# Calculated maximum atomic spin moments across crystals of space group P-6m2

We compute the maximum atomic spin moments of 12 crystals of space group P-6m2 with r2SCAN+rVV10, using VASP 6.6.1, and collect the results in the table. We take the crystal structures as relaxed with rev-vdW-DF2 and do not relax them again. We derive the mean atomic mass from the formula, not from the calculations.

| crystal | mean atomic mass (u) | max. spin moment of an atom (μB) |
|---|---|---|
| Cu2NCl | 44.1 | 0.1 |
| TiMoTe2S2 | 77.2 | 0.2 |
| MoPF | 48.6 | 0.3 |
| VMo3S8 | 49.6 | 1.0 |
| V2WMoS8 | 53.2 | 1.0 |
| VMoS4 | 45.9 | 1.0 |
| VWSe2S2 | 76.1 | 1.1 |
| V2WMoTe8 | 116.9 | 1.2 |
| VMoTe4 | 109.5 | 1.2 |
| VCoTe4 | 103.4 | 1.4 |
| VPtTe2Se2 | 109.9 | 1.4 |
| VCrTe4 | 102.2 | 2.7 |

Where the mean atomic mass is higher, the maximum atomic spin moment is usually larger too. V2WMoTe8 and VCrTe4 run against this tendency: V2WMoTe8 has the higher mean atomic mass of the two (116.9 u against 102.2 u), yet its maximum atomic spin moment, 1.2 μB, is smaller than that of VCrTe4, 2.7 μB. Splitting the table, we find a mean maximum atomic spin moment of 1.3 μB for the 9 crystals that contain vanadium and of 0.2 μB for all others. VCoTe4 and VCrTe4 have nearly the same mean atomic mass (103.4 u and 102.2 u) but clearly different values of the maximum atomic spin moment (1.4 μB and 2.7 μB). At 2.7 μB, the maximum atomic spin moment of VCrTe4 exceeds that of every other crystal here, and at 0.1 μB, the maximum atomic spin moment of Cu2NCl falls below all the rest.